Here you find 9 films with (11-20) faces with their ionisation energy, minimum direct gap and surface energy, each calculated with PBE in GPAW.

| crystal | crystal structure | film | ionisation energy (eV) | minimum direct gap (eV) | surface energy (J/m²) |
|---|---|---|---|---|---|
| Al2AsP(11-20) | P3m1 | 9.9 Å | 5.562 | 1.8 | 0.7 |
| InAs(11-20) | wurtzite | 4.4 Å | 5.293 | 1.8 | 0.3 |
| Al2GaSb3(11-20) | P3m1 | 8.8 Å | 4.769 | 1.2 | 0.5 |
| AlGaSbP(11-20) | R3m | 8.3 Å | 4.887 | 1.1 | 0.5 |
| Mg2PBr(11-20) | R3m | 12.7 Å | 5.103 | 1.0 | 0.3 |
| AgSbTe2(11-20) | R-3m | 4.4 Å | 4.362 | 0.9 | 0.2 |
| CaGaGeH(11-20) | P3m1 | 8.3 Å | 4.146 | 0.8 | 0.7 |
| ZnSiBi2(11-20) | R3m | 4.5 Å | 4.615 | 0.5 | 0.3 |
| Ge3C(11-20) | P6_3mc | 9.1 Å | 4.337 | 0.2 | 0.5 |

Sort the table by minimum direct gap, and the ionisation energy mostly increases along with it. Al2GaSb3(11-20) does not fit this tendency: its minimum direct gap is larger than that of Mg2PBr(11-20) (1.2 eV against 1.0 eV), yet its ionisation energy is lower, 4.769 eV against 5.103 eV. If you average the minimum direct gap over the 3 crystals that contain aluminium, you get 1.4 eV. For the remaining crystals you get 0.9 eV.